Debye temperature, Young's modulus and mean nearest-neighbour distance of crystals that contain indium

The table below lists the Debye temperature, Young's modulus and mean nearest-neighbour distance of 7 crystals that contain indium, as calculated with PET-OMAD-S in UPET.

| crystal | structure | elastic Debye temperature (K) | Young's modulus (GPa) | mean nearest-neighbour distance (Å) |
|---|---|---|---|---|
| Al2In4PN5 | Cm | 418 | 142.3 | 2.07 |
| Sc2AlIn2N5 | R3m | 651 | 299.0 | 2.21 |
| Al2Ga2In4Sb3As5 | Cm | 244 | 66.7 | 2.55 |
| InP | rock salt | 307 | 98.1 | 2.73 |
| AlGaIn4Sb6 | P3m1 | 206 | 55.1 | 2.75 |
| Rb2InAgBr6 | Fm-3m | 160 | 27.8 | 2.92 |
| InTe | rock salt | 170 | 45.4 | 3.07 |

Of the crystals in the table, InTe has the largest mean nearest-neighbour distance, at 3.07 Å, and Al2In4PN5 the smallest mean nearest-neighbour distance, at 2.07 Å. In general, a higher Debye temperature goes along with a smaller mean nearest-neighbour distance in these crystals, with some exceptions. A counterexample appears with Sc2AlIn2N5 and Al2In4PN5: with 651 K against 418 K, Sc2AlIn2N5 has the higher Debye temperature, and still its mean nearest-neighbour distance is larger, at 2.21 Å compared with 2.07 Å.